**Calculated distance to the site's neighbours and change in volume per atom for point defects in crystals that contain magnesium**

Each row is one of 13 point defects in crystals that contain magnesium, and the columns give the distance to the site's neighbours and change in volume per atom. The numbers are calculated, using PET-MAD-S 1.6 as implemented in UPET.

```json
[
  {"crystal": "Mg6ZnO7", "crystal structure": "R-3m", "defect": "4.76% Cl", "mean distance to neighbours (Å)": 2.5570, "change in volume (%)": 7.132},
  {"crystal": "MgZn", "crystal structure": "P6_3/mmc", "defect": "16.7% Al", "mean distance to neighbours (Å)": 2.6897, "change in volume (%)": 1.820},
  {"crystal": "Mg3ZnO4", "crystal structure": "Pmmm", "defect": "4.17% In", "mean distance to neighbours (Å)": 2.1574, "change in volume (%)": 1.687},
  {"crystal": "MgCu5S6", "crystal structure": "Cm", "defect": "6.67% Al", "mean distance to neighbours (Å)": 2.2703, "change in volume (%)": 0.887},
  {"crystal": "MgCd3", "crystal structure": "P6_3/mmc", "defect": "Hg-doped, cell of 24 atoms", "mean distance to neighbours (Å)": 3.0982, "change in volume (%)": 0.076},
  {"crystal": "MgH2SeO5", "crystal structure": "C2/c", "defect": "Zn-doped, cell of 36 atoms", "mean distance to neighbours (Å)": 2.1083, "change in volume (%)": -0.032},
  {"crystal": "MgIn3", "crystal structure": "Cu3Au type", "defect": "Zn-doped, cell of 32 atoms", "mean distance to neighbours (Å)": 3.1999, "change in volume (%)": -0.456},
  {"crystal": "CaMgZn4As4", "crystal structure": "P2/m", "defect": "Lu-doped, cell of 40 atoms", "mean distance to neighbours (Å)": 2.8949, "change in volume (%)": -0.665},
  {"crystal": "Mg3Zr2Ti2Cd", "crystal structure": "I4mm", "defect": "10% Ta", "mean distance to neighbours (Å)": 3.0604, "change in volume (%)": -0.754},
  {"crystal": "Mg3AsP", "crystal structure": "Pmm2", "defect": "Ag-doped, cell of 30 atoms", "mean distance to neighbours (Å)": 2.6615, "change in volume (%)": -0.873},
  {"crystal": "MgZn2O3", "crystal structure": "I-4m2", "defect": "Al-doped, −2.4% biaxial strain in the (001) plane, cell of 30 atoms", "mean distance to neighbours (Å)": 1.7889, "change in volume (%)": -1.243},
  {"crystal": "Li3Mg2", "crystal structure": "P3m1", "defect": "Cd-doped, cell of 40 atoms", "mean distance to neighbours (Å)": 3.0301, "change in volume (%)": -1.555},
  {"crystal": "MgZn3CdO5", "crystal structure": "R3m", "defect": "Ga-doped, cell of 40 atoms", "mean distance to neighbours (Å)": 1.8646, "change in volume (%)": -1.792}
]
```

The change in volume per atom and the distance to the site's neighbours seem unrelated for these crystals, at least in any way the table makes clear. If you scan the distance to the site's neighbours column, the top value belongs to Zn-doped MgIn3 with 3.1999 Å and the bottom value to Al-doped MgZn2O3 with 1.7889 Å.